Crystals of space group P-6m2: densities of states near the Fermi level

We consider 8 crystals of space group P-6m2. Their densities of states near the Fermi level, given in the table, are results of PBE calculations carried out in CP2K 2026.2. It should be mentioned that the crystal structures had been relaxed with PBE+D3(BJ) before these values were calculated. The column of mean atomic masses is derived from the formulas and not from the calculations.

```
crystal     DOS within 0.2 eV of the Fermi level (states/eV per atom)  mean atomic mass (u)
ZrWTe2S2                                                         0.55                 99.06
WMoS2O2                                                          0.11                 62.65
ScIn2AsP2                                                        0.12                 68.58
VBi2SbI2                                                         0.78                140.74
PtMoTe2S2                                                        0.56                101.73
BiSbTe4                                                          0.69                140.19
TiMoTe2Se2                                                       0.55                 92.83
LuNbSe4                                                          1.06                 97.29
```

The density of states near the Fermi level ranges from 0.11 states/eV per atom for WMoS2O2 to 1.06 states/eV per atom for LuNbSe4. A general tendency may be observed here: the higher the density of states near the Fermi level, the higher, as a rule, the mean atomic mass. One exception is LuNbSe4. Its density of states near the Fermi level of 1.06 states/eV per atom exceeds the 0.56 states/eV per atom of PtMoTe2S2, while its mean atomic mass, at 97.29 u, is lower than that of PtMoTe2S2, at 101.73 u.